### Table: minimum direct gaps of crystals of space group Cm

The table lists minimum direct gaps for 15 crystals of space group Cm, calculated with PBE in GPAW with local orbitals. The mean atomic mass follows directly from the formula and is not a calculated value.

```
crystal      mean atomic mass (u)  minimum direct gap (eV)
Mg2Hg3Te4S                  119.3                    0.203
Mg2Hg2Te3Se                 113.9                    0.236
Ge2Bi2Te4S                  122.9                    0.243
SnPbTeS                     121.4                    0.409
Cd5Te3Se2                   110.3                    0.424
Zn2Cd3TeSe4                  91.1                    0.612
Zn5Cd5Se8S2                  79.2                    0.654
Cd4SeS3                      78.1                    0.874
Be3Cd5Te8                   100.6                    1.072
Mg2Cd3Te4S                   92.8                    1.079
Cd3Pb2TeSe4                 119.5                    1.161
Mg5Cd5Se8S2                  69.0                    1.205
ScInN2                       46.9                    1.506
BeCdSeS                      58.1                    1.619
Y2SiGeO7                     35.5                    4.382
```

The minimum direct gap ranges from 0.203 eV for Mg2Hg3Te4S to 4.382 eV for Y2SiGeO7. Crystals with a larger minimum direct gap mostly have a lower mean atomic mass. Cd3Pb2TeSe4 and Zn2Cd3TeSe4 run against this: Cd3Pb2TeSe4 has the larger minimum direct gap (1.161 eV against 0.612 eV), yet its mean atomic mass is higher, 119.5 u against 91.1 u. The mean minimum direct gap is 0.604 eV among the 9 crystals that contain tellurium and 1.707 eV among the rest.